Minimum direct gap, density and mean nearest-neighbour distance of crystals that contain tin

Using VASP, the minimum direct gap, density and mean nearest-neighbour distance of the 8 crystals that contain tin collected in this table were computed with SG4. No calculation is involved in the mean atomic mass, which follows from the composition given by the formula.

```
crystal                    mean atomic mass (u)  minimum direct gap (eV)  density (g/cm³)  mean nearest-neighbour distance (Å)
BaSnO3 (cubic perovskite)                  60.8                     1.35             7.20                                2.233
SnO2 (rutile)                              50.2                     0.92             6.83                                2.067
SnO2 (Pbca)                                50.2                     1.21             6.54                                2.054
SrSnO3 (cubic perovskite)                  50.9                     2.17             6.29                                2.201
SnO2 (I4_1/amd)                            50.2                     1.91             6.05                                2.066
TiSnO4 (I-4m2)                             38.4                     2.71             5.03                                1.985
Cu2ZnSnS4 (I-4)                            54.9                     0.18             4.71                                2.300
ZnSnP2 (I-42d)                             61.5                     0.89             4.61                                2.396
```

The smallest minimum direct gap is found for Cu2ZnSnS4 (0.18 eV), the largest minimum direct gap for TiSnO4 (2.71 eV). In most cases, a larger mean nearest-neighbour distance goes together with a smaller minimum direct gap.

An exception is SrSnO3: its mean nearest-neighbour distance (2.201 Å) is larger than that of SnO2 (Pbca) (2.054 Å), yet its minimum direct gap, 2.17 eV, is larger than that of SnO2 (Pbca) (1.21 eV). Another exception concerns BaSnO3 and SnO2 (rutile): BaSnO3 has the larger mean nearest-neighbour distance of the two (2.233 Å versus 2.067 Å), yet its minimum direct gap (1.35 eV) is larger than that of SnO2 (rutile) (0.92 eV).